### Survey of minimum direct gaps in crystals of two elements

This table collects the minimum direct gaps of 10 crystals of two elements. The values come from PBEsol+D3(BJ) calculations carried out in GPAW. The structures used here are those obtained by relaxation with r2SCAN. The mean atomic mass follows directly from each formula and is not a calculated quantity.

```
crystal           mean atomic mass (u)  minimum direct gap (eV)
AlN (P6_3/mmc)                   20.49                      3.4
MgO (P4_2/mnm)                   20.15                      3.3
Ga2O3 (R-3c)                     37.49                      3.0
Ga2O3 (P6_3/mmc)                 37.49                      2.1
GeO2 (Pbcn)                      34.88                      2.0
Ca3P2 (P-3m1)                    36.44                      1.9
AuCl (I4_1/amd)                 116.21                      1.8
TeO3 (R-3c)                      43.90                      1.5
CdSe (wurtzite)                  95.69                      0.5
In2O3 (P3_121)                   55.53                      0.4
```

Crystals with a larger minimum direct gap tend to have a lower mean atomic mass. Ga2O3 (R-3c) and GeO2 depart from this. Ga2O3 (R-3c) has the larger minimum direct gap (3.0 eV against 2.0 eV), yet its mean atomic mass is higher (37.49 u against 34.88 u). AlN shows the largest minimum direct gap of the set, 3.4 eV, and In2O3 the smallest, 0.4 eV.